For 11 crystals of space group P-31m that contain germanium, the lattice parameter c, formation energy and net spin moment per atom were calculated with PBE using VASP. The results are collected in the following table.

```
crystal      c (Å)  formation energy (eV/atom)  net moment per atom (μB)
V3MnFeGe3     4.89                      -0.218                      0.00
Nb8V2Ge7      5.31                      -0.437                      0.00
V10Ge6B       4.95                      -0.431                      0.00
Sc10FeGe6Sn   5.96                      -0.632                      0.09
Hf8Ti2FeGe7   5.55                      -0.609                      0.10
V4Co6Ge6B     5.02                      -0.152                      0.17
V8Mn2Ge6C     4.85                      -0.348                      0.20
Co10Ge6B      4.96                      -0.128                      0.22
Cr10Ge6B      4.84                      -0.037                      0.62
Mn4CoGe3      4.91                      -0.087                      1.53
Mn4FeGe3      4.92                      -0.095                      1.63
```

Crystals with a higher formation energy tend to have a smaller lattice parameter c, although the relation is not strict. The tendency does not hold for Co10Ge6B and V8Mn2Ge6C: with -0.128 eV/atom the formation energy of Co10Ge6B is higher than the -0.348 eV/atom of V8Mn2Ge6C, while the lattice parameter c of Co10Ge6B, 4.96 Å, is larger than that of V8Mn2Ge6C, 4.85 Å. No crystal in the table exceeds the lattice parameter c of Sc10FeGe6Sn, which is 5.96 Å, and none falls below that of Cr10Ge6B, which is 4.84 Å. The mean lattice parameter c is 5.33 Å for the 4 crystals that contain iron and 4.98 Å for all other crystals in the table.